We worked through 8 crystals that contain oxygen in SIESTA, computing the bulk modulus, Young's modulus and Debye temperature of each with PBEsol+U, and the results went into the table below.

| crystal | bulk modulus (GPa) | Young's modulus (GPa) | elastic Debye temperature (K) |
|---|---|---|---|
| SnO (rock salt) | 106.65 | 82.7 | 277.5 |
| GaIn2Cu3O6 (P-3m1) | 134.23 | 94.8 | 335.2 |
| GaInCu2O4 (P-3m1) | 139.67 | 96.3 | 342.2 |
| ScIn2Cu3O6 (P-3m1) | 132.64 | 96.2 | 347.3 |
| TaSbO5 (Amm2) | 181.62 | 152.2 | 409.0 |
| ZrGeO4 (I-4m2) | 171.17 | 135.2 | 453.7 |
| BaSrZrTiO6 (F-43m) | 166.48 | 256.8 | 591.6 |
| NiO (R-3m) | 225.73 | 298.2 | 656.6 |

NiO stood out with the highest Debye temperature of the set, 656.6 K, and SnO with the lowest Debye temperature, 277.5 K. On the whole, Debye temperature and Young's modulus moved together here. Where the Debye temperature was higher, the Young's modulus was mostly higher.

One exception was ScIn2Cu3O6 against GaInCu2O4. ScIn2Cu3O6 had the higher Debye temperature (347.3 K against 342.2 K), yet its Young's modulus was lower, 96.2 GPa against 96.3 GPa. We grouped together the 3 crystals that contain indium. Their Debye temperature averaged 341.6 K, while the other crystals averaged 477.7 K.